With the unnamed code, the substitution energy and density of states near the Fermi level were computed at the PBE level for 16 point defects in crystals that contain germanium, which are collected in the following table.

```
crystal,crystal structure,defect,substitution energy (eV),DOS within 0.4 eV of the Fermi level (states/eV per atom)
Ni4Si3Ge,R3,"Ag-doped, cell of 32 atoms",2.343,0.4
LaPd2Ge2,I4/mmm,"Ba-doped, cell of 25 atoms",1.213,0.6
Ta2NbGe6,C222,"W-doped, cell of 36 atoms",1.056,0.4
SiGe4Sn3,P-43m,"Sb-doped, cell of 32 atoms",0.517,0.1
LaIrGe3,I4mm,"Sb-doped, cell of 25 atoms",0.455,0.3
GeSn2C,P-4m2,"Sb-doped, cell of 32 atoms",0.451,0.2
Si2GeSn,R3m,"Mg-doped, cell of 28 atoms",0.441,0.2
Si3Ge2C,Cm,"B-doped, cell of 36 atoms",0.397,0.1
Si4GeSn3,Cm,"As-doped, cell of 32 atoms",0.375,0.1
Si2Ge5Sn,P3m1,"As-doped, cell of 32 atoms",0.021,0.1
Ge7Sn,Amm2,"Al-doped, cell of 32 atoms",-0.038,0.1
Ni3PtSi2Ge2,Amm2,"Co-doped, cell of 32 atoms",-0.090,0.3
LaCu2Ge2,I4/mmm,"Au-doped, cell of 25 atoms",-0.092,0.3
Ti2Ta2Si3Ge,Pm,"As-doped, cell of 32 atoms",-0.131,0.6
WSiGe,Cm,"Al-doped, cell of 45 atoms",-0.762,0.2
WGe2,Immm,"Ti-doped, +0.8% biaxial strain in the (100) plane, cell of 27 atoms",-1.407,0.3
```

In this table, the density of states near the Fermi level does not follow the substitution energy in any clear way. The substitution energy ranges from -1.407 eV for Ti-doped WGe2 to 2.343 eV for Ag-doped Ni4Si3Ge.

All defects are treated as neutral. Their energies refer to atoms exchanged with the pure elements.